This table brings together the band gap and electron affinity of 17 films that contain aluminium. The numbers come from calculations with TPSS in VASP 6.6.1. Before these calculations, all structures had been relaxed with PBE.

| crystal | crystal structure | film | band gap (eV) | electron affinity (eV) |
|---|---|---|---|---|
| ScAlN2(001) | – | 9 Å, Al at the surface | 0.558 | 4.803 |
| AlInCdO4(11-20) | R3m | 8.4 Å | 1.270 | 4.522 |
| AlP(110) | zinc blende | 15.6 Å | 1.334 | 4.452 |
| AlGaIn2N4(11-20) | P3m1 | 6.7 Å | 1.032 | 4.364 |
| Al2AsP(11-20) | R3m | 11.9 Å | 1.191 | 4.364 |
| Al5GaAs4P2(010) | Cm | 18.0 Å | 1.045 | 4.300 |
| Al2GaSb3(010) | Imm2 | 19.8 Å | 0.673 | 4.052 |
| AlGaInAs3(100) | Imm2 | 8.3 Å | 1.089 | 3.928 |
| Al2Ga4Sb4AsP(010) | – | 9 Å, P at the surface | 0.774 | 3.927 |
| AlGa2Sb2As(010) | – | 9 Å, As at the surface | 0.777 | 3.900 |
| AlSb(11-20) | wurtzite | 8.8 Å | 1.356 | 3.745 |
| GaAlN2(100) | – | 10 Å, Al at the surface | 2.401 | 3.431 |
| TaAlO4(001) | C2/m | 18.6 Å | 3.845 | 3.012 |
| Al2Ga3SbN6(100) | – | 10 Å, Sb at the surface | 2.291 | 2.849 |
| AlN(10-10) | wurtzite | 13.5 Å | 2.795 | 2.818 |
| Al2O3(100) | C2/m | 17.4 Å | 4.337 | 2.516 |
| LiAlO2(11-20) | R-3m | 12.7 Å | 3.788 | 2.076 |

At the top of the range, the electron affinity of ScAlN2(001) is largest, at 4.803 eV. At the bottom sits LiAlO2(11-20), with 2.076 eV. Crystals with a larger band gap mostly have a smaller electron affinity, though the trend is not strict. An exception to this trend shows up with AlInCdO4(11-20) and Al2Ga4Sb4AsP(010). Although AlInCdO4(11-20) has the larger band gap of the two (1.270 eV against 0.774 eV), its electron affinity is larger, at 4.522 eV against 3.927 eV. The 4 crystals that contain oxygen have a mean electron affinity of 3.032 eV, compared with 3.918 eV for the rest.